### Crystals that contain gallium: band gaps

These are calculated values, not measured ones: band gaps for 11 crystals that contain gallium, computed with G0W0@PBE using VASP. The crystal structures were relaxed with PBEsol beforehand, and these calculations use those geometries. The mean atomic mass is not a calculated result. It follows directly from the chemical formula.

```
crystal     structure  band gap (eV)  mean atomic mass (u)
Al3GaSb3As         Cm           1.15                    74
GaInTe5           I-4           1.25                   118
AlGaInAs3        Imm2           1.26                    73
GaP              R-3m           1.28                    50
Ga5InAs3P3         Cm           1.42                    65
Al2GaAs2P       I-4m2           1.97                    51
Al2GaP3          Imm2           2.23                    36
AlGaAg2O4       P-3m1           2.29                    47
ScGa2InO6       P-3m1           3.69                    40
Al2GaN3          P3m1           4.23                    28
AlGa2B3N6          Cm           4.28                    24
```

The band gap and the mean atomic mass tend to move in opposite directions in this table. The trend breaks for GaInTe5 and Al3GaSb3As. Although GaInTe5 has the larger band gap of the two (1.25 eV and 1.15 eV), its mean atomic mass is higher, at 118 u against 74 u. GaInTe5 and AlGaInAs3 have nearly the same band gap (1.25 eV and 1.26 eV), but clearly different mean atomic masses: 118 u and 73 u. These results do not establish that all the crystals can be made, and some of them have only been described on paper.